The rows hold 16 crystals that contain antimony. Their formation energy and volume per atom are calculated values, obtained with MACE-MPA-0 in MACE. The mean atomic mass was not computed. It is read off the chemical formula.

| crystal | structure | mean atomic mass (u) | formation energy (eV/atom) | volume per atom (Å³) |
|---|---|---|---|---|
| TiSbO3 | R3m | 43.5 | -2.139 | 13.9 |
| Sr2GaSbO6 | P4/mbm | 46.3 | -2.358 | 12.7 |
| Al3Sb2AsP4 | R3m | 52.3 | -0.194 | 25.3 |
| Al4Sb3N | P-43m | 60.9 | -0.247 | 23.4 |
| BiSb3PClO4 | Cm | 70.5 | -1.017 | 19.3 |
| GaB5Sb6 | Cm | 71.2 | 0.349 | 20.2 |
| Sc5CoSb3 | P6_3/mcm | 72.1 | -0.744 | 21.3 |
| AlGa4Sb3As2 | Imm2 | 82.1 | -0.229 | 27.2 |
| Li2AuSb | F-43m | 83.2 | -0.527 | 18.0 |
| GaAlSb2 | Pmc2_1 | 85.1 | -0.172 | 29.8 |
| GaGe2Sb3Se8 | C222 | 86.6 | -0.191 | 25.5 |
| Ga3Sb2As | Cmc2_1 | 87.9 | -0.207 | 27.7 |
| Zr12AlInCo2Sb2 | P-6 | 88.8 | -0.445 | 21.0 |
| AlIn4Sb3P2 | Imm2 | 91.3 | -0.165 | 30.5 |
| In3Sb2As | Cmc2_1 | 110.5 | -0.159 | 33.8 |
| Sc2Hf4FeSb2 | Amm2 | 122.6 | -0.411 | 20.9 |

Crystals with a higher formation energy tend to have a larger volume per atom. Exceptions exist. Take GaB5Sb6: its formation energy, 0.349 eV/atom, is higher than that of AlGa4Sb3As2, -0.229 eV/atom. Yet its volume per atom, 20.2 Å³, is smaller than that of AlGa4Sb3As2, 27.2 Å³.